The table lists the shear modulus, elastic constant C13 and bulk modulus of 20 crystals that contain cobalt, as calculated with PET-OMat-S in UPET 0.3.1.

| crystal | structure | shear modulus (GPa) | C13 (GPa) | bulk modulus (GPa) |
|---|---|---|---|---|
| Co5Mo3 | R32 | 62.02 | 196.17 | 215.8 |
| FeCoB2 | I-4m2 | 146.68 | 182.13 | 268.0 |
| Mn2Fe4CoPt | P4/mmm | 61.48 | 164.68 | 182.2 |
| Al4CoNiPt2 | P4/mmm | 62.13 | 161.38 | 172.5 |
| Co2Cu | I4/mmm | 74.52 | 151.24 | 172.2 |
| CoNiPd | I4mm | 81.57 | 142.54 | 178.5 |
| Co5Ir5Ru2 | P3m1 | 127.83 | 137.04 | 241.5 |
| Co2GeP | P-6m2 | 62.04 | 130.28 | 167.1 |
| Nb2CrCo3 | P6_3/mmc | 96.77 | 123.82 | 200.9 |
| CoNi7Si4 | P-3m1 | 63.08 | 116.54 | 207.5 |
| Co3Ni2Ir | P-3m1 | 108.67 | 113.76 | 218.9 |
| CoNi2Si3Ge3 | I-4m2 | 35.47 | 113.36 | 135.3 |
| Co3Pd2Si10 | R-3m | 44.07 | 111.33 | 135.6 |
| CoPtSi2Ge2 | R-3m | 32.08 | 110.96 | 127.6 |
| Co6NiAg | P-6m2 | 73.34 | 103.15 | 169.8 |
| Mn3Co3Si2 | P-4m2 | 79.92 | 78.94 | 126.8 |
| LaCoAgGe2 | I-4m2 | 46.52 | 68.76 | 90.0 |
| MgCo6Sn6 | P6/mmm | 49.70 | 68.50 | 122.5 |
| MnCoNi | I4mm | 108.17 | 62.72 | 95.1 |
| Mn5Co9 | P3m1 | 116.01 | -28.84 | 70.8 |

In general, the bulk modulus is higher where the elastic constant C13 is higher. This does not hold for every pair. Al4CoNiPt2 has a higher elastic constant C13 than Co3Ni2Ir (161.38 GPa against 113.76 GPa), but a lower bulk modulus (172.5 GPa against 218.9 GPa). Likewise, Co2Cu is found to have a higher elastic constant C13 than CoNi7Si4 (151.24 GPa and 116.54 GPa, respectively), yet a bulk modulus that is lower (172.2 GPa and 207.5 GPa). The 4 crystals that contain manganese have a mean bulk modulus of 118.7 GPa, the others one of 176.5 GPa.